Calculations with the unnamed code at the r2SCAN level furnish the static permittivity, longitudinal speed of sound and refractive index of the 8 crystals that contain zinc collected in the following table.

| crystal | static relative permittivity | longitudinal speed of sound (km/s) | long-wavelength refractive index |
|---|---|---|---|
| ZnS (R3m) | 8.47 | 5.51 | 2.3 |
| ZnS (P6_3mc) | 8.50 | 5.52 | 2.3 |
| Zn2SeS (P-4m2) | 9.04 | 4.92 | 2.4 |
| ZnSe (wurtzite) | 9.26 | 4.45 | 2.5 |
| ZnSiP2 (I-42d) | 11.22 | 7.13 | 3.1 |
| ZnGeP2 (I-42d) | 12.19 | 6.16 | 3.2 |
| Mg3ZnO4 (Pm-3m) | 12.33 | 8.61 | 1.9 |
| ZrZnN2 (P3m1) | 36.52 | 7.07 | 2.8 |

The extremes of longitudinal speed of sound are found in Mg3ZnO4 (8.61 km/s) and ZnSe (4.45 km/s). There is a general tendency for the longitudinal speed of sound to be higher in those crystals whose static permittivity is higher. Compare ZnSe with ZnS (R3m). With 9.26 against 8.47, ZnSe has a higher static permittivity, yet its longitudinal speed of sound of 4.45 km/s is lower than the 5.51 km/s of ZnS (R3m). Averaged over the 3 crystals that contain sulfur, the longitudinal speed of sound is 5.32 km/s, compared with 6.68 km/s for the others. A similar static permittivity does not guarantee a similar longitudinal speed of sound: ZnGeP2 (12.19) and Mg3ZnO4 (12.33) have longitudinal speeds of sound of 6.16 km/s and 8.61 km/s respectively.